**Table of elastic constant C11, elastic constant C13, elastic constant C44 and elastic constant C33 for crystals that contain copper**

The following table holds calculated elastic constant C11, elastic constant C13, elastic constant C44 and elastic constant C33 for 17 crystals that contain copper. The calculations used PET-OMat-S and were run in UPET.

| crystal | structure | C11 (GPa) | C13 (GPa) | C44 (GPa) | C33 (GPa) |
|---|---|---|---|---|---|
| CoCu | WC type | 290 | 88.6 | 48.83 | 294.9 |
| AlGaCu2Rh2Ru2 | P4mm | 239 | 158.5 | 116.14 | 234.9 |
| CdCuO2 | P-4m2 | 227 | 75.5 | 18.26 | 81.8 |
| CoCu2Ag | P3m1 | 208 | 81.6 | 37.17 | 212.9 |
| Ti2CoCu | P4/nmm | 202 | 109.3 | 74.26 | 187.9 |
| AlInCo2Cu2 | P-6m2 | 192 | 58.7 | 26.01 | 244.8 |
| AlGaCo2Cu2Ru2 | P4mm | 190 | 158.5 | 123.14 | 230.2 |
| AlFeCu3Pd3 | P-4m2 | 190 | 124.3 | 71.51 | 194.4 |
| Co3Cu3Sb2 | P4mm | 186 | 93.0 | 50.01 | 181.5 |
| Al5Ni3Cu2 | P4/mmm | 178 | 122.2 | 104.14 | 170.7 |
| Ti5Al4Cu | P4/mmm | 165 | 94.9 | 99.20 | 143.2 |
| Al6Cu2Pt | P-3m1 | 155 | 71.9 | 36.78 | 173.0 |
| MgCu2 | P6/mmm | 154 | 47.6 | 26.84 | 95.9 |
| CdCu2O3 | P3m1 | 143 | 85.2 | 8.49 | 176.0 |
| InCoCu2 | P4mm | 128 | 112.4 | 66.70 | 142.3 |
| In2Cu2Au | P3m1 | 110 | 46.8 | 22.90 | 172.3 |
| Cu2PI | R-3m | 110 | 45.2 | 14.20 | 66.3 |

Averaged over the 7 crystals that contain aluminium, the elastic constant C13 is 112.7 GPa. Over the remaining crystals it is 78.5 GPa. On the whole, a higher elastic constant C44 goes with a higher elastic constant C13. MgCu2 and CdCu2O3 depart from this pattern. The elastic constant C44 is higher for MgCu2 (26.84 GPa) than for CdCu2O3 (8.49 GPa), yet the elastic constant C13 of MgCu2, at 47.6 GPa, is lower than the 85.2 GPa found for CdCu2O3.